What the table holds is the band gap, effective electron mass and effective hole mass of 6 crystals of space group C2, and every value comes from an LDA calculation run in CP2K. Just so it's clear where the structures come from, they had been relaxed with PBE beforehand, not with the method used for these values.

| crystal | band gap (eV) | electron mass (mₑ) | hole mass (mₑ) |
|---|---|---|---|
| Si2SnCO8 | 2.8 | 0.66 | 3.1 |
| YScIn2N4 | 0.7 | 0.12 | 0.6 |
| YSc2Al2GaN6 | 1.1 | 0.40 | 0.6 |
| Sc4AlInN6 | 1.0 | 0.40 | 0.5 |
| GaInTeSe | 0.4 | 0.54 | 0.4 |
| Al2Ga3InAs6 | 0.3 | 0.02 | 0.1 |

Most of the time, the crystal with the larger effective hole mass is also the one with the larger band gap. Not every pair fits. With 0.6 mₑ, YScIn2N4 has a larger effective hole mass than Sc4AlInN6 (0.5 mₑ), and still its band gap of 0.7 eV is smaller than that of Sc4AlInN6, 1.0 eV.